# Properties of aluminium-doped crystals: change in volume per atom and distance to the site's neighbours

Calculations with LDA, performed in VASP 6.6.1, provide the change in volume per atom and distance to the site's neighbours of the 8 aluminium-doped crystals shown below.

<table>
<tr><th>crystal</th><th>crystal structure</th><th>defect</th><th>change in volume (%)</th><th>mean distance to neighbours (Å)</th></tr>
<tr><td>MgZn3Se3S</td><td>Pm</td><td>Al-doped, cell of 32 atoms</td><td>1.50</td><td>2.4348</td></tr>
<tr><td>Ge3Sn3N8</td><td>Pm</td><td>Al-doped, cell of 28 atoms</td><td>-2.01</td><td>1.8483</td></tr>
<tr><td>SiGe7</td><td>P3m1</td><td>Al-doped, cell of 32 atoms</td><td>0.13</td><td>2.4322</td></tr>
<tr><td>Zr3Si5C8</td><td>P-4</td><td>Al-doped, cell of 32 atoms</td><td>-4.94</td><td>2.0602</td></tr>
<tr><td>Au5Sn</td><td>R32</td><td>Al-doped, cell of 24 atoms</td><td>-1.60</td><td>2.8388</td></tr>
<tr><td>In</td><td>I4/mmm</td><td>Al-doped, cell of 27 atoms</td><td>-0.88</td><td>3.2115</td></tr>
<tr><td>Mg3Zn2CdO6</td><td>P3m1</td><td>Al-doped, cell of 36 atoms</td><td>-0.34</td><td>1.8009</td></tr>
<tr><td>Hf3TiSi2C6</td><td>P31m</td><td>Al-doped, cell of 36 atoms</td><td>-0.42</td><td>2.1469</td></tr>
</table>

Within this set, the distance to the site's neighbours does not follow the change in volume per atom in any recognizable way. Values of the distance to the site's neighbours extend from 3.2115 Å in the case of Al-doped In to 1.8009 Å in the case of Al-doped Mg3Zn2CdO6.